## Table of maximum gap near the Fermi level and maximum atomic spin moment: point defects in crystals that contain nitrogen

We calculated maximum gap near the Fermi level and maximum atomic spin moment for 21 point defects in crystals that contain nitrogen with HSE06, running VASP. The values follow. All calculations use structures relaxed with r2SCAN.

\begin{tabular}{lrrrr}
\hline
crystal & crystal structure & defect & max. gap near the Fermi level (eV) & max. spin moment of an atom (μB) \\
\hline
PtN2 & Pa-3 & Bi-doped, cell of 24 atoms & 0.8 & 0.101 \\
Sc3AlN4 & R-3m & Hg-doped, cell of 32 atoms & 0.7 & 0.107 \\
Si5GeN8 & I-4 & N vacancy (next to 1 Ge and 2 Si), cell of 27 atoms & 1.6 & 0.176 \\
GaAlN2 & P3m1 & Mg-doped, cell of 32 atoms & 3.7 & 0.184 \\
SiGe2Sn3N8 & Pm & 6.25\% S & 0.8 & 0.189 \\
AgCNO & R3m & N vacancy, cell of 31 atoms & 3.0 & 0.214 \\
Zn3MoN4 & Pmn2\_1 & C-doped, cell of 32 atoms & 1.9 & 0.280 \\
MgCN2 & R-3m & Se-doped, cell of 64 atoms & 3.2 & 0.306 \\
Ti2N2O & Cc & 25\% C & 1.1 & 0.316 \\
Ge2SiN4 & P2\_1/m & In-doped, cell of 28 atoms & 3.2 & 0.322 \\
BN & wurtzite & Se-doped, cell of 48 atoms & 1.8 & 0.355 \\
ScInN2 & C2/m & Sc vacancy (site 1 of 2), cell of 23 atoms & 1.0 & 0.356 \\
InN & wurtzite & Na-doped, cell of 48 atoms & 0.3 & 0.391 \\
Al5InN6 & P31m & Zn-doped, cell of 36 atoms & 3.1 & 0.404 \\
Si2Ge3SnN8 & Pm & Ge vacancy (site 3 of 3), cell of 27 atoms & 0.7 & 0.629 \\
Mg2InSbN4 & Pmn2\_1 & Cu-doped, cell of 32 atoms & 1.9 & 0.679 \\
GaN & wurtzite & Ni-doped, cell of 36 atoms & 2.2 & 1.887 \\
Si3Ge2SnN8 & Pm & Cr-doped, cell of 28 atoms & 2.6 & 1.940 \\
AlN & zinc blende & 6.25\% Co & 1.5 & 2.918 \\
Li2MnN2 & P-3m1 & 12.5\% C & 0.9 & 3.181 \\
AlGaPN & Pmn2\_1 & 12.5\% Mn & 0.6 & 3.933 \\
\hline
\end{tabular}

Knowing the maximum atomic spin moment of a crystal here says little about its maximum gap near the Fermi level. The maximum atomic spin moment averages 2.001 μB among the 3 crystals that contain gallium and 0.715 μB among the rest.

AlGaPN with 12.5% Mn has the largest maximum atomic spin moment in the table, 3.933 μB. The smallest belongs to Bi-doped PtN2, with 0.101 μB. Ti2N2O with 25% C and In-doped Ge2SiN4 have nearly the same maximum atomic spin moment, 0.316 μB and 0.322 μB, but clearly different maximum gaps near the Fermi level, 1.1 eV and 3.2 eV.